Density and mean nearest-neighbour distance of crystals that contain copper

For 10 crystals that contain copper, the density and mean nearest-neighbour distance given below were calculated with PET-OMat-S using UPET 0.3.1. Mean atomic mass is fixed by the formula and needs no calculation.

| crystal | structure | density (g/cm³) | mean atomic mass (u) | mean nearest-neighbour distance (Å) |
|---|---|---|---|---|
| Cu3Au7 | C2 | 15.9 | 156.94 | 2.72 |
| TiCoCuAg | P4mm | 8.1 | 69.55 | 2.56 |
| Al4CuPt | Cmme | 6.4 | 61.09 | 2.59 |
| Co2NiCu | R3m | 9.0 | 60.03 | 2.46 |
| K2CuBr2Cl | P3m1 | 3.2 | 56.17 | 2.96 |
| Al3Cu2Sn | Fmm2 | 5.5 | 54.46 | 2.61 |
| Al4CuRh | Cmmm | 4.6 | 45.73 | 2.53 |
| Al2Cu2SeS3 | C2 | 3.8 | 44.53 | 2.30 |
| LiCuS | half-Heusler | 4.0 | 34.18 | 2.40 |
| Ca2CuO3 | Immm | 4.1 | 31.95 | 2.06 |

The mean atomic mass broadly follows the mean nearest-neighbour distance: crystals whose mean nearest-neighbour distance is larger mostly have a higher mean atomic mass. Although the mean nearest-neighbour distance of K2CuBr2Cl is larger than that of TiCoCuAg (2.96 Å against 2.56 Å), its mean atomic mass is lower (56.17 u against 69.55 u). K2CuBr2Cl has the largest mean nearest-neighbour distance in the table, at 2.96 Å, and Ca2CuO3 the smallest, at 2.06 Å.